For 6 sheets that contain arsenic, the electron affinity and band gap were calculated with r2SCAN+rVV10 in VASP 6.6.1. The results are given below. The crystal structures were relaxed with r2SCAN+D3(BJ) before these calculations.

```
crystal,form,electron affinity (eV),band gap (eV)
As2Se3,2 layers,4.432,0.82
Ge3As2P,2 layers,3.970,1.22
B2AsN,single layer,3.882,1.53
SbAsI6,single layer,3.961,2.27
As2O3,2 layers,2.064,4.16
SbAsO4,single layer,2.719,4.27
```

The largest and smallest values of band gap are found for SbAsO4 (4.27 eV) and As2Se3 (0.82 eV) respectively. There is an inverse tendency: where the band gap is larger, the electron affinity is usually smaller. SbAsI6 is an exception to this: its band gap is larger than that of B2AsN (2.27 eV against 1.53 eV), yet its electron affinity is larger (3.961 eV against 3.882 eV).